## Volume per atom and density for crystals that contain potassium

The table holds calculated volume per atom and density. It covers 8 crystals that contain potassium. The method is PBE0, and the program is VASP 6.6.1. Mean atomic masses were not calculated by the method. They are taken from the formula.

| crystal | structure | volume per atom (Å³) | mean atomic mass (u) | density (g/cm³) |
|---|---|---|---|---|
| KTaO3 | cubic perovskite | 12.7 | 53.61 | 7.016 |
| KI | rock salt | 45.9 | 83.00 | 3.006 |
| KBr | rock salt | 37.0 | 59.50 | 2.667 |
| KI | zinc blende | 62.4 | 83.00 | 2.210 |
| KBr | zinc blende | 50.2 | 59.50 | 1.969 |
| KCl | rock salt | 31.8 | 37.27 | 1.948 |
| K2S | antifluorite | 34.0 | 36.75 | 1.797 |
| KCl | zinc blende | 43.1 | 37.27 | 1.435 |

The volume per atom ranges from 12.7 Å³ for KTaO3 to 62.4 Å³ for KI (zinc blende). A larger volume per atom tends to go with a higher mean atomic mass. Compare K2S with KTaO3. The volume per atom of K2S, 34.0 Å³, is larger than the 12.7 Å³ of KTaO3. The mean atomic mass of K2S, 36.75 u, is lower than the 53.61 u of KTaO3. This goes against the tendency. In KCl (rock salt) 31.8 Å³, KBr (rock salt) 37.0 Å³, KI (rock salt) 45.9 Å³, one element goes down its group of the periodic table. The volume per atom increases steadily along the series.